Calculated maximum atomic spin moment and density for crystals that contain iron

What follows are calculated maximum atomic spin moment and density for 15 crystals that contain iron. I did the calculations in GPAW at the PBEsol level.

```
crystal,max. spin moment of an atom (μB),density (g/cm³)
FeP (I4/mmm),1.711,5.76
TlFe2 (Cmmm),2.300,11.82
Al2FeCo3 (P-3m1),2.659,7.05
CrFe2Co2Ni7 (P-4m2),2.827,9.03
LaFePdGe2 (F222),2.110,8.13
Fe3Co4Pt (Cmmm),2.745,10.71
MnFeNiPd (Pmm2),3.249,9.14
KFeF3 (P4/mmm),3.516,3.68
FeBO3 (R-3c),3.807,4.29
Fe2CoNi (I4/mmm),2.515,8.75
MnFePt6 (P4/mmm),3.599,18.34
LiFeAgTe2 (C2/m),2.773,5.63
NaMnFeAs2 (Cmme),1.791,5.51
MnFePd6 (P4/mmm),3.700,10.96
FeCo2Pd (P4/mmm),2.760,9.78
```

I looked for a trend between density and maximum atomic spin moment, but the values look scattered.